### Computed change in volume per atom and distance to the site's neighbours for point defects in crystals that contain antimony

Below are the change in volume per atom and distance to the site's neighbours for 18 point defects in crystals that contain antimony. I computed every value with PBEsol in VASP.

| crystal | crystal structure | defect | change in volume (%) | mean distance to neighbours (Å) |
|---|---|---|---|---|
| Ag3Sb | Pmmn | 8.33% Pb | 6.20 | 3.16 |
| Li3Sb | P6_3/mmc | 4.17% Hg | 0.87 | 2.95 |
| In3SbAsP | Pm | Te-doped, cell of 24 atoms | 3.13 | 2.89 |
| MnAuSb | half-Heusler | Cr-doped, cell of 24 atoms | 0.17 | 2.79 |
| In3SbAs2 | I-4m2 | Sn-doped, cell of 30 atoms | -0.01 | 2.76 |
| Al2GaSb3 | P3m1 | 6.25% Hg | 0.41 | 2.76 |
| In4Sb3As | Amm2 | 6.25% Cd | -0.45 | 2.75 |
| Ga5Sb4As | R3m | 25% Te | 3.44 | 2.72 |
| AlIn2Sb2As | P3m1 | 25% Cd | -0.80 | 2.69 |
| Ga4SbAsP2 | R3m | Te-doped, cell of 32 atoms | 2.54 | 2.68 |
| In5SbP4 | I-4m2 | 25% S | 2.58 | 2.62 |
| Ga6SbAs5 | P3m1 | In-doped, cell of 36 atoms | 1.19 | 2.61 |
| Al2In3Sb3As2 | R3m | Zn-doped, cell of 30 atoms | -1.00 | 2.59 |
| TaCd2SbAs4 | Pmm2 | Si-doped, cell of 32 atoms | -0.83 | 2.58 |
| In4SbP3 | P-43m | Ge-doped, cell of 32 atoms | -1.41 | 2.56 |
| Al2Ga3Sb4As | Imm2 | 25% Se | -3.26 | 2.53 |
| Al4SbP3 | R3m | S-doped, cell of 32 atoms | -0.32 | 2.46 |
| Al3Ga4SbAs6 | I-4m2 | 8.33% C | -4.46 | 2.02 |

The distance to the site's neighbours runs from 2.02 Å for Al3Ga4SbAs6 with 8.33% C up to 3.16 Å for Ag3Sb with 8.33% Pb. I see a tendency for the distance to the site's neighbours to be larger where the change in volume per atom is larger. In5SbP4 with 25% S and Sn-doped In3SbAs2 do not fit the trend: change in volume per atom 2.58 % against -0.01 %, yet distance to the site's neighbours 2.62 Å against 2.76 Å, so the distance to the site's neighbours of In5SbP4 with 25% S is smaller. There is one more case of this kind. Although the change in volume per atom of Ga5Sb4As with 25% Te (3.44 %) is larger than that of Li3Sb with 4.17% Hg (0.87 %), the distance to the site's neighbours of Ga5Sb4As with 25% Te is smaller, 2.72 Å compared with 2.95 Å for Li3Sb with 4.17% Hg. The 6 crystals that contain aluminium have a mean distance to the site's neighbours of 2.51 Å, the others one of 2.76 Å.